## Films that contain zinc, calculated mean nearest-neighbour distance and surface energy

This table gives 16 films that contain zinc with their mean nearest-neighbour distance and surface energy, calculated in UPET 0.3.1 with PET-OMat-S.

```json
[
  {"crystal": "Cs2CaZnBr6(110)", "crystal structure": "Fm-3m", "film": "11.8 Å", "mean nearest-neighbour distance (Å)": 2.833, "surface energy (J/m²)": 0.18},
  {"crystal": "ZnHgBiBr(11-20)", "crystal structure": "P3m1", "film": "7.0 Å", "mean nearest-neighbour distance (Å)": 2.703, "surface energy (J/m²)": 0.07},
  {"crystal": "MgZnTe2(11-20)", "crystal structure": "P3m1", "film": "6.6 Å", "mean nearest-neighbour distance (Å)": 2.668, "surface energy (J/m²)": 0.24},
  {"crystal": "MgZn4Te5(11-20)", "crystal structure": "R3m", "film": "8.7 Å", "mean nearest-neighbour distance (Å)": 2.645, "surface energy (J/m²)": 0.23},
  {"crystal": "ZnSiSb2(11-20)", "crystal structure": "P3m1", "film": "6.5 Å", "mean nearest-neighbour distance (Å)": 2.578, "surface energy (J/m²)": 0.28},
  {"crystal": "ZnPd2(010)", "crystal structure": "Pnma", "film": "6.3 Å", "mean nearest-neighbour distance (Å)": 2.573, "surface energy (J/m²)": 1.30},
  {"crystal": "ZnAs(001)", "crystal structure": "Pbca", "film": "11.5 Å", "mean nearest-neighbour distance (Å)": 2.450, "surface energy (J/m²)": 0.39},
  {"crystal": "ZnHg2SeS2(11-20)", "crystal structure": "P3m1", "film": "4.2 Å", "mean nearest-neighbour distance (Å)": 2.419, "surface energy (J/m²)": 0.10},
  {"crystal": "MgZn2CdS4(010)", "crystal structure": "Cm", "film": "5.9 Å", "mean nearest-neighbour distance (Å)": 2.349, "surface energy (J/m²)": 0.40},
  {"crystal": "Zn2SeS(11-20)", "crystal structure": "P3m1", "film": "7.8 Å", "mean nearest-neighbour distance (Å)": 2.337, "surface energy (J/m²)": 0.28},
  {"crystal": "ZnS(10-10)", "crystal structure": "wurtzite", "film": "10.0 Å", "mean nearest-neighbour distance (Å)": 2.298, "surface energy (J/m²)": 0.38},
  {"crystal": "Zn3BeSeS3(11-20)", "crystal structure": "P3m1", "film": "5.6 Å", "mean nearest-neighbour distance (Å)": 2.231, "surface energy (J/m²)": 0.31},
  {"crystal": "ZnCuS2(11-20)", "crystal structure": "P3m1", "film": "3.7 Å", "mean nearest-neighbour distance (Å)": 2.203, "surface energy (J/m²)": 0.34},
  {"crystal": "ZnO(110)", "crystal structure": "rock salt", "film": "10.6 Å", "mean nearest-neighbour distance (Å)": 2.097, "surface energy (J/m²)": 1.38},
  {"crystal": "ZnCdO2(010)", "crystal structure": "Pmn2_1", "film": "12.2 Å", "mean nearest-neighbour distance (Å)": 2.006, "surface energy (J/m²)": 1.91},
  {"crystal": "ZnGeN2(010)", "crystal structure": "P2_1/c", "film": "6.4 Å", "mean nearest-neighbour distance (Å)": 1.855, "surface energy (J/m²)": 1.20}
]
```

- On the whole, mean nearest-neighbour distance runs against surface energy: the higher the surface energy, the smaller the mean nearest-neighbour distance, with exceptions.
- One exception: the surface energy of ZnPd2(010) is higher than that of Zn3BeSeS3(11-20), 1.30 J/m² against 0.31 J/m², yet its mean nearest-neighbour distance, 2.573 Å, is larger than 2.231 Å.
- MgZnTe2(11-20) is another exception: its surface energy is higher than that of ZnHg2SeS2(11-20) (0.24 J/m² against 0.10 J/m²), yet its mean nearest-neighbour distance is larger (2.668 Å against 2.419 Å).